Gap between filled and empty levels, maximum shift of a host atom and defect formation energy in oxygen interstitials

We calculated the gap between filled and empty levels, maximum shift of a host atom and defect formation energy of 17 oxygen interstitials. The method was PBEsol. The program was VASP 6.6.1. The results are collected in the table below.

| crystal | crystal structure | defect | gap between filled and empty levels (eV) | max. shift of a host atom (Å) | defect formation energy (eV) |
|---|---|---|---|---|---|
| Ta2O5 | C2/c | O interstitial, cell of 29 atoms | 2.83 | 0.723 | 5.6 |
| SiGeO4 | Cmmm | O interstitial, +2% biaxial strain in the (001) plane, cell of 25 atoms | 2.71 | 0.690 | 3.5 |
| Li2Si2O5 | Ccc2 | O interstitial, cell of 37 atoms | 3.67 | 0.666 | 1.5 |
| MgZn2O3 | Cm | O interstitial, cell of 37 atoms | 1.54 | 0.779 | 1.4 |
| MnAlInO4 | Imma | O interstitial, cell of 29 atoms | 0.47 | 0.825 | 1.3 |
| KLiTa2O6 | R3 | O interstitial, cell of 31 atoms | 2.24 | 1.036 | 0.9 |
| NaAuO2 | Cmcm | O interstitial, cell of 33 atoms | 1.17 | 0.492 | 0.7 |
| Sr2ZrHfO6 | C2/m | O interstitial, cell of 31 atoms | 3.78 | 0.843 | 0.7 |
| NaTi2BiO6 | P4mm | O interstitial, cell of 31 atoms | 2.28 | 0.552 | 0.7 |
| YSc2AlN4 | R3m | O interstitial, cell of 33 atoms | 0.08 | 0.346 | 0.1 |
| ZnSe | I-4m2 | O interstitial, +1.2% biaxial strain in the (001) plane, cell of 33 atoms | 1.18 | 0.768 | 0.1 |
| SnC | wurtzite | O interstitial, cell of 37 atoms | 0.95 | 0.552 | 0.0 |
| CdSe2 | Pa-3 | O interstitial, cell of 25 atoms | 0.63 | 0.978 | -0.3 |
| Al2GaAsP2 | Imm2 | O interstitial, cell of 31 atoms | 1.44 | 0.455 | -2.1 |
| Al2GaBP3N | Amm2 | O interstitial, cell of 33 atoms | 0.31 | 0.679 | -2.3 |
| Si14GeC | P-4m2 | O interstitial, cell of 33 atoms | 0.19 | 0.454 | -3.0 |
| Si3Sn | P-4m2 | O interstitial, cell of 33 atoms | 0.28 | 0.489 | -3.0 |

There is a tendency in the table. Crystals with a larger gap between filled and empty levels generally show a higher defect formation energy. It holds for most crystals, but not necessarily for all. Take the O interstitial in Al2GaAsP2 and the O interstitial in MnAlInO4 as a counterexample. Their gap between filled and empty levels values are 1.44 eV and 0.47 eV. Their defect formation energy values are -2.1 eV and 1.3 eV. So the O interstitial in Al2GaAsP2 has the larger gap between filled and empty levels, but its defect formation energy is lower. The O interstitial in Sr2ZrHfO6 and the O interstitial in MgZn2O3 give a further exception. Look first at the gap between filled and empty levels. The O interstitial in Sr2ZrHfO6 has 3.78 eV, and the O interstitial in MgZn2O3 has 1.54 eV. Now look at the defect formation energy. The O interstitial in Sr2ZrHfO6 has 0.7 eV, and the O interstitial in MgZn2O3 has 1.4 eV. So the defect formation energy of the O interstitial in Sr2ZrHfO6 is lower, even though its gap between filled and empty levels is larger. Take the 9 crystals that contain oxygen. Their defect formation energy averages 1.8 eV. The other crystals average -1.3 eV. The defect energies are for atoms exchanged with the pure elements. All of the defects are neutral.